Listed below are effective hole mass and band gap of 9 crystals of three elements. All values were calculated with WC using GPAW 26.7.0. Structures come from an earlier relaxation with HSE06.

| crystal | structure | hole mass (mₑ) | band gap (eV) |
|---|---|---|---|
| CdTiO3 | I4/mcm | 1.785 | 1.720 |
| ZnGeP2 | I-42d | 0.195 | 1.156 |
| Ca6SeS5 | P-62m | 0.474 | 2.398 |
| MgZn2P2 | P-3m1 | 0.266 | 0.445 |
| AlCuSe2 | I-42d | 0.358 | 0.929 |
| ZnBeTe2 | I-42d | 0.249 | 2.052 |
| ZrSiSe4 | I4_1/amd | 0.903 | 0.658 |
| SrAg2S2 | I4_1/amd | 0.468 | 2.039 |
| CsIBr2 | R-3m | 1.585 | 1.935 |

The table shows no clear tendency connecting effective hole mass with band gap. At the ends of the effective hole mass range stand ZnGeP2, with 0.195 mₑ, and CdTiO3, with 1.785 mₑ.

Measured band gaps are usually larger than those calculated with WC.